We calculated the change in volume per atom and distance to the site's neighbours of 10 point defects in crystals that contain antimony with SevenNet-0+D3(BJ) in SevenNet. The table gives the values.

```
crystal	crystal structure	defect	change in volume (%)	mean distance to neighbours (Å)
InAlSb2	R3m	Pb-doped, cell of 28 atoms	2.64	2.99
Al2GaSb3	I-4m2	Si-doped, cell of 30 atoms	-1.47	2.45
K3SbO4	P2/c	Na-doped, cell of 32 atoms	-2.22	2.57
Sb4SeS5	Cm	Sn-doped, cell of 30 atoms	0.11	2.85
Al3Ga4Sb7	R3m	Mg-doped, cell of 42 atoms	0.55	2.76
InSb	wurtzite	25% Pb	4.34	3.01
BiSb3Te4Se2	Cm	Pb-doped, cell of 30 atoms	0.75	3.16
GaInSb2	P-4m2	12.5% Cd	-0.45	2.79
Ga2SbAs	P3m1	Te-doped, cell of 36 atoms	0.26	2.69
YBi2SbS6	Cm	16.7% Br	5.77	3.18
```

A larger change in volume per atom tended to go with a larger distance to the site's neighbours in this set. Mg-doped Al3Ga4Sb7 did not follow this tendency. Its change in volume per atom was larger than that of Sn-doped Sb4SeS5 (0.55 % against 0.11 %), yet its distance to the site's neighbours was smaller, at 2.76 Å against 2.85 Å. Te-doped Ga2SbAs and GaInSb2 with 12.5% Cd were a further exception: Te-doped Ga2SbAs had the larger change in volume per atom of the two (0.26 % against −0.45 %), yet its distance to the site's neighbours was smaller than that of GaInSb2 with 12.5% Cd (2.69 Å against 2.79 Å). The distance to the site's neighbours ranged from 2.45 Å for Si-doped Al2GaSb3 to 3.18 Å for YBi2SbS6 with 16.7% Br, so these two crystals had the smallest and the largest distance to the site's neighbours in the set.